## Table of distance to the site's neighbours, maximum atomic spin moment and substitution energy for aluminium-doped crystals that contain oxygen

Calculated with r2SCAN+rVV10 in the unnamed code: distance to the site's neighbours, maximum atomic spin moment and substitution energy for 6 aluminium-doped crystals that contain oxygen.

```
crystal  crystal structure                      defect  mean distance to neighbours (Å)  max. spin moment of an atom (μB)  substitution energy (eV)
Y2CN2O2           P6_3/mmc  Al-doped, cell of 42 atoms                           1.6931                             0.148                     3.757
Li2GeO3             Cmc2_1  Al-doped, cell of 36 atoms                           1.7542                             0.367                    -0.893
Cd2SnO4               Pbam  Al-doped, cell of 28 atoms                           1.9524                             0.183                    -0.970
MnNiHO3             Cmc2_1  Al-doped, cell of 24 atoms                           1.8666                             3.366                    -2.649
PbO2                  Pbcn  Al-doped, cell of 24 atoms                           1.9386                             0.474                    -3.459
TiNiO3                 R-3  Al-doped, cell of 40 atoms                           1.9366                             1.583                    -3.652
```

On the whole, maximum atomic spin moment runs against substitution energy: the higher the substitution energy, the smaller the maximum atomic spin moment, with exceptions. Al-doped Li2GeO3 and Al-doped Cd2SnO4 go against this: Al-doped Li2GeO3 has the higher substitution energy (-0.893 eV against -0.970 eV) but the larger maximum atomic spin moment (0.367 μB against 0.183 μB). Al-doped Y2CN2O2 has the highest substitution energy at 3.757 eV. Al-doped TiNiO3 has the lowest substitution energy at -3.652 eV. All defects are neutral, with energies referred to atoms exchanged with the pure elements.